## Calculated effective electron mass and density for crystals that contain hafnium

The effective electron mass and density of 8 crystals that contain hafnium were calculated with MS2, using VASP, and are given in the table.

| crystal | structure | electron mass (mₑ) | density (g/cm³) |
|---|---|---|---|
| BaSrHf2O6 | P4/mmm | 0.47 | 8.002 |
| Sr2HfPbO6 | C2/m | 0.39 | 7.686 |
| Ba2ZrHfO6 | Fm-3m | 0.49 | 7.295 |
| Sr2ZrHfO6 | C2/m | 0.60 | 6.535 |
| Sr2HfTiO6 | C2/m | 0.74 | 6.471 |
| MgHfO3 | P4mm | 0.40 | 6.179 |
| Mg4HfTiSe8 | P222_1 | 1.05 | 4.717 |
| Mg4HfTiS8 | P222_1 | 1.20 | 3.327 |

Density is highest for BaSrHf2O6 (8.002 g/cm³) and lowest for Mg4HfTiS8 (3.327 g/cm³). Effective electron mass tends to be smaller where density is higher. One exception: the density of Ba2ZrHfO6 is higher than that of MgHfO3, 7.295 g/cm³ against 6.179 g/cm³, yet its effective electron mass, 0.49 mₑ, is larger than 0.40 mₑ.